For 9 crystals that contain indium, mean nearest-neighbour distance and density were calculated with PET-OMat-S, using UPET. The results are collected below. The mean atomic masses were not computed but derived from the formulas.

\begin{tabular}{lrrr}
\hline
crystal & mean nearest-neighbour distance (Å) & mean atomic mass (u) & density (g/cm³) \\
\hline
Rb2InAuI6 (Fm-3m) & 3.211 & 124.41 & 4.90 \\
InSb2 (P6/mmm) & 3.205 & 119.45 & 6.92 \\
InBr (Cmcm) & 3.048 & 97.36 & 4.74 \\
In2Ag9Au (Cmmm) & 2.948 & 116.45 & 10.39 \\
AlGa2In (Pmmm) & 2.902 & 70.31 & 5.69 \\
Al2InSb2As (P3m1) & 2.621 & 81.20 & 4.50 \\
Al3Ga2InP6 (Cm) & 2.393 & 43.42 & 3.32 \\
InAu2BSe4 (I-4) & 2.306 & 104.43 & 7.28 \\
Sc2GaInN4 (Pmm2) & 2.218 & 41.31 & 5.95 \\
\hline
\end{tabular}

- No crystal in the table exceeds the mean nearest-neighbour distance of Rb2InAuI6, 3.211 Å, and none falls below that of Sc2GaInN4, 2.218 Å.
- Most crystals with a higher mean atomic mass also have a larger mean nearest-neighbour distance, with some exceptions.
- The trend does not always hold. InAu2BSe4 has a higher mean atomic mass than AlGa2In (104.43 u against 70.31 u), yet its mean nearest-neighbour distance is smaller: 2.306 Å compared with 2.902 Å.